**On the maximum zone-centre phonon frequency without LO shift, elastic constant C12 and elastic constant C11 of crystals that contain silicon**

In the table that follows, 15 crystals that contain silicon are listed together with their maximum zone-centre phonon frequency without LO shift, elastic constant C12 and elastic constant C11. These values were not measured but calculated, with MACE-MPA-0 in MACE.

```
crystal,structure,"max. phonon at Γ, no LO shift (cm⁻¹)",C12 (GPa),C11 (GPa)
Ir3RuSi3Ge,R3,337.93,228.3,453.1
Mg2TiSiO6,R3,718.41,134.3,348.4
ZrTa2SiC2,P-3m1,497.59,133.2,338.7
Co5Ni2Si2Ge2,P3m1,374.40,187.9,300.4
MgSi2GeN4,I-4,862.51,114.7,272.0
HfMnSi,P6_3/mmc,371.30,104.3,258.1
Nb4WSi,P4/mcc,293.19,131.4,225.1
HfSi3Ge2C2,P3m1,771.53,82.9,196.7
SrNbRu2Si2,P4mm,325.25,80.2,191.3
Ba2HfSi2O8,P4bm,1017.33,72.8,188.4
NbMoSi,P3m1,344.44,99.6,186.3
ZrVSiN,R3m,328.47,88.6,171.2
Ba2MnSiS6,P-3m1,358.15,36.7,86.7
SiGe6O8,F-43m,806.39,40.8,66.6
CaIn2Si2,P4mm,244.80,19.3,43.7
```

The highest maximum zone-centre phonon frequency without LO shift in the table was that of Ba2HfSi2O8, 1017.33 cm⁻¹, and the lowest was that of CaIn2Si2, 244.80 cm⁻¹. No clear relation between the maximum zone-centre phonon frequency without LO shift and the elastic constant C11 appeared in this table.